Transverse speed of sound and Fermi velocity across crystals that contain ruthenium

What this table holds is the transverse speed of sound and Fermi velocity of 10 crystals that contain ruthenium. None of it is measured: every value comes from r2SCAN calculations run in GPAW.

\begin{tabular}{lrr}
\hline
crystal & transverse speed of sound (km/s) & mean Fermi velocity (×10⁵ m/s) \\
\hline
LiCrRu2 (Heusler) & 3.051 & 3.7 \\
GaRu (CsCl type) & 3.138 & 5.1 \\
LiTaRu2 (Heusler) & 2.460 & 4.3 \\
NbRu3 (Cu3Au type) & 3.447 & 5.1 \\
CoRu2W (P4/mmm) & 3.486 & 4.1 \\
LiRu2W (Heusler) & 2.771 & 4.2 \\
Ru3W (Cu3Au type) & 3.503 & 5.1 \\
NbCoRu2 (P4/mmm) & 3.452 & 4.0 \\
GaRu3 (Cu3Au type) & 2.088 & 2.9 \\
Al2Ru (antifluorite) & 2.903 & 7.9 \\
\hline
\end{tabular}

If you try to line up the Fermi velocities against the transverse speeds of sound, no clear pattern comes out for these crystals. If you run down the column, Ru3W has the highest transverse speed of sound at 3.503 km/s, and GaRu3 has the lowest at 2.088 km/s.